## Films that contain zinc, calculated surface energy, electron affinity and mean nearest-neighbour distance

The surface energy, electron affinity and mean nearest-neighbour distance of 8 films that contain zinc in this table come from r2SCAN+D4 calculations in the unnamed code.

```
crystal,crystal structure,film,surface energy (J/m²),electron affinity (eV),mean nearest-neighbour distance (Å)
ZnHgO2(11-20),P3m1,5.1 Å,0.6,4.416,1.903
SrZnO2(010),Pnma,5.0 Å,1.7,2.602,2.001
MgZn4O5(100),C2/m,17.4 Å,2.5,4.715,2.027
Mg3ZnO4(110),P4/mmm,8.5 Å,1.2,1.869,2.091
MgZnO2(110),P4/mmm,8.5 Å,1.1,2.707,2.104
ZnBe3TeSe2S(010),Cm,3.8 Å,0.8,3.490,2.139
ZnTe(110),zinc blende,10.9 Å,0.4,3.201,2.600
Mg2Zn3Te5(010),R3m,8.7 Å,0.4,3.021,2.636
```

The electron affinity does not follow the mean nearest-neighbour distance in any clear way here. A similar mean nearest-neighbour distance need not mean a similar electron affinity. SrZnO2(010) has 2.001 Å and 2.602 eV, MgZn4O5(100) has 2.027 Å and 4.715 eV.